## Results for crystals that contain silicon, density, mean nearest-neighbour distance, density of states near the Fermi level and Fermi velocity

The table lists 6 crystals that contain silicon. For each, the density, mean nearest-neighbour distance, density of states near the Fermi level and Fermi velocity come from r2SCAN calculations run in the unnamed plane-wave code.

| crystal | density (g/cm³) | mean nearest-neighbour distance (Å) | DOS within 0.2 eV of the Fermi level (states/eV per atom) | mean Fermi velocity (×10⁵ m/s) |
|---|---|---|---|---|
| PtIrSi (half-Heusler) | 15.4 | 2.441 | 0.279 | 11.042 |
| ZnNi2Si (Heusler) | 7.9 | 2.436 | 0.413 | 7.240 |
| HfTiSi2 (Pmmm) | 7.4 | 2.692 | 0.454 | 4.879 |
| ZrVSiN (R3m) | 5.7 | 2.228 | 0.533 | 3.176 |
| NiSiC (half-Heusler) | 5.2 | 2.172 | 0.270 | 4.883 |
| VSiO2 (R-3m) | 4.8 | 1.842 | 0.626 | 3.733 |

The mean nearest-neighbour distance is largest for HfTiSi2 (2.692 Å) and smallest for VSiO2 (1.842 Å). On the whole, the mean nearest-neighbour distance is larger where the density is higher. PtIrSi and HfTiSi2 go against this. The density of PtIrSi is higher (15.4 g/cm³ against 7.4 g/cm³), but its mean nearest-neighbour distance is smaller (2.441 Å against 2.692 Å).